Band gap, volume per atom and formation energy for a set of crystals that contain lead

Here are the band gap, volume per atom and formation energy I calculated for 9 crystals that contain lead, using r2SCAN as implemented in VASP. Unlike the other columns, the mean atomic mass was not calculated but simply taken from the formula.

| crystal | band gap (eV) | volume per atom (Å³) | formation energy (eV/atom) | mean atomic mass (u) |
|---|---|---|---|---|
| Si2PbC3 (P3m1) | 0.68 | 12.8 | 0.465 | 50 |
| Fe2PtPb (F-43m) | 0.00 | 16.0 | 0.183 | 128 |
| Zn2Ge2Pb (I4/mmm) | 0.00 | 20.3 | 0.147 | 97 |
| CdPb3Te2Se2 (Cm) | 0.86 | 30.4 | −0.557 | 143 |
| SnPb3S4 (Pmm2) | 0.60 | 26.5 | −0.606 | 109 |
| La5Pb3 (P6_3/mcm) | 0.00 | 35.6 | −0.758 | 165 |
| GePbH2O4 (I-42d) | 4.37 | 11.7 | −1.409 | 43 |
| SnPbBr2F2 (P4mm) | 2.39 | 22.2 | −1.795 | 87 |
| BaZr2PbO6 (Cmcm) | 3.48 | 14.6 | −3.195 | 62 |

The band gap tends to move opposite to the mean atomic mass, in the sense that crystals whose mean atomic mass is higher mostly have a smaller band gap. An example that does not follow the pattern is CdPb3Te2Se2, whose mean atomic mass of 143 u exceeds the 97 u of Zn2Ge2Pb, while the band gap of CdPb3Te2Se2 (0.86 eV) is larger than that of Zn2Ge2Pb (0.00 eV). The same happens with SnPbBr2F2 and Si2PbC3. At 87 u, SnPbBr2F2 has a higher mean atomic mass than Si2PbC3 (50 u), but its band gap (2.39 eV) is still larger than that of Si2PbC3 (0.68 eV).